This table holds the maximum shift of a host atom and maximum gap near the Fermi level of 16 point defects in crystals that contain lead. The numbers come from PBE calculations run in VASP 6.6.1.

| crystal | crystal structure | defect | max. shift of a host atom (Å) | max. gap near the Fermi level (eV) |
|---|---|---|---|---|
| PbTiO3 | P4mm | Pb interstitial, cell of 31 atoms | 1.199 | 1.347 |
| Pb2SeS | R-3m | Se interstitial, cell of 29 atoms | 1.152 | 0.371 |
| Ca3PbF8 | Pm-3m | O interstitial, cell of 25 atoms | 0.605 | 2.845 |
| SnPb2SeS2 | P3m1 | Pb vacancy (next to 6 S), +1% biaxial strain in the (0001) plane, cell of 23 atoms | 0.379 | 0.352 |
| MgPbTeSe | R3m | Cu interstitial, cell of 29 atoms | 0.366 | 0.563 |
| PbS | rock salt | Li interstitial, cell of 33 atoms | 0.323 | 0.364 |
| Ca2PbO4 | Pbam | Pb vacancy, cell of 27 atoms | 0.317 | 1.133 |
| ZrTiPb2O6 | P4mm | Ti-on-Pb antisite, cell of 30 atoms | 0.309 | 2.100 |
| Pb5SeS4 | C2/m | S-on-Pb antisite (next to 4 S and 2 Se), cell of 30 atoms | 0.304 | 0.469 |
| BaSn2PbO6 | Amm2 | Pb-on-Sn antisite, cell of 30 atoms | 0.280 | 0.651 |
| PbSb2O6 | P-31m | Sb vacancy, cell of 26 atoms | 0.270 | 1.385 |
| Mg4SnPbO8 | F-43m | O vacancy (next to 3 Mg and 1 Pb), cell of 27 atoms | 0.267 | 0.902 |
| HfTiPb2O6 | Pmm2 | O vacancy (next to 2 Hf), cell of 29 atoms | 0.138 | 1.401 |
| Pb3SeS2 | I4/mmm | Se vacancy, cell of 29 atoms | 0.116 | 0.293 |
| Pb2TeSe | R-3m | Te-on-Se antisite, cell of 32 atoms | 0.101 | 0.580 |
| EuPbTe2 | R-3m | Pb-on-Eu antisite, cell of 28 atoms | 0.016 | 0.217 |

Knowing the maximum gap near the Fermi level of a crystal in this table does not help you guess its maximum shift of a host atom.